The following table gives calculated values for the band gap, minimum optical phonon frequency and maximum zone-centre phonon frequency without LO shift of 8 crystals that contain chlorine. All values come from AM05 calculations performed in SIESTA 5.4.2.

| crystal | structure | band gap (eV) | min. optical phonon at Γ (cm⁻¹) | max. phonon at Γ, no LO shift (cm⁻¹) |
|---|---|---|---|---|
| CuAgCl2 | P3m1 | 0.73 | 22.0 | 247.91 |
| Ca3BiCl3 | Pm-3m | 1.82 | 34.9 | 251.00 |
| CuCl | wurtzite | 1.09 | 31.2 | 263.00 |
| PbClF | P4/nmm | 3.38 | 50.2 | 283.72 |
| BaClF | P4/nmm | 5.81 | 81.5 | 286.00 |
| SnClF | P4/nmm | 2.43 | 34.1 | 291.44 |
| FeCl2 | rutile | 0.00 | -25.6 | 299.78 |
| CaClF | P4/nmm | 5.77 | 135.7 | 336.83 |

Of all the entries, BaClF shows the largest band gap (5.81 eV) and FeCl2 the smallest (0.00 eV). A larger band gap is usually accompanied by a higher minimum optical phonon frequency in this table.

Not every pair follows the trend. BaClF, whose band gap is larger than that of CaClF (5.81 eV versus 5.77 eV), has a minimum optical phonon frequency of 81.5 cm⁻¹, which is lower than the 135.7 cm⁻¹ found for CaClF. For the 4 crystals that contain fluorine, the band gap averages 4.35 eV. The other crystals have a mean value of 0.91 eV. A phonon frequency shown as negative in the table is in fact imaginary, and the occurrence of such a frequency means that this form of the structure is not stable.